### Calculated formation energy and volume per atom for crystals of two elements

Calculations with MACE-MPA-0 in MACE gave the formation energy and volume per atom of 16 crystals of two elements, which are collected in the table.

```
crystal           formation energy (eV/atom)  volume per atom (Å³)
B4C (Cm)                             -0.0738                   7.3
MnFe (CsCl type)                      0.0534                  11.1
Fe3As (Pm-3n)                        -0.0153                  12.1
NiMo (CsCl type)                      0.2874                  13.4
VP2 (C2/m)                           -0.6240                  13.5
NbCr2 (P6_3/mmc)                     -0.0320                  14.1
NbSi2 (P6_422)                       -0.5669                  14.7
TiS (NiAs type)                      -1.4501                  14.8
Ta2Be (I4/mcm)                       -0.1896                  14.9
CuAg (C2/m)                           0.0935                  15.1
RuMo2 (I4/mmm)                        0.1116                  15.2
NbW7 (Cmmm)                          -0.0269                  16.3
TaGa (P4/mmm)                        -0.1309                  16.7
Si5C (P-6m2)                          0.2555                  17.0
Mg3As2 (P-3m1)                       -0.5920                  21.9
PdBi (R-3m)                          -0.1637                  23.0
```

Among these crystals the volume per atom is largest for PdBi (23.0 Å³) and smallest for B4C (7.3 Å³). The values of the formation energy and of the volume per atom appear unrelated in this table.